This table gives the lattice parameter a and net spin moment per atom of 8 crystals of space group Pm-3, as obtained from PBE calculations carried out in VASP.

| crystal | a (Å) | net moment per atom (μB) |
|---|---|---|
| Mn6AlIn | 4.64 | 0.48 |
| V6NiSi | 4.69 | 0.23 |
| V6AuSi | 4.79 | 0.25 |
| V6AlIn | 4.89 | 0.28 |
| V6GaPb | 4.92 | 0.21 |
| CoIrMo6 | 4.94 | 0.24 |
| CoIrW6 | 4.98 | 0.13 |
| Ti6GaPb | 5.19 | 0.07 |

- Looking down the table, one sees that the net spin moment per atom mostly runs opposite to the lattice parameter a: crystals with a larger lattice parameter a usually have a smaller net spin moment per atom.
- V6AlIn is an exception to this trend: its lattice parameter a is larger than that of V6NiSi (4.89 Å against 4.69 Å), yet its net spin moment per atom is larger (0.28 μB against 0.23 μB).
- Of all entries, Mn6AlIn shows the largest net spin moment per atom, at 0.48 μB, while Ti6GaPb shows the smallest net spin moment per atom, at 0.07 μB.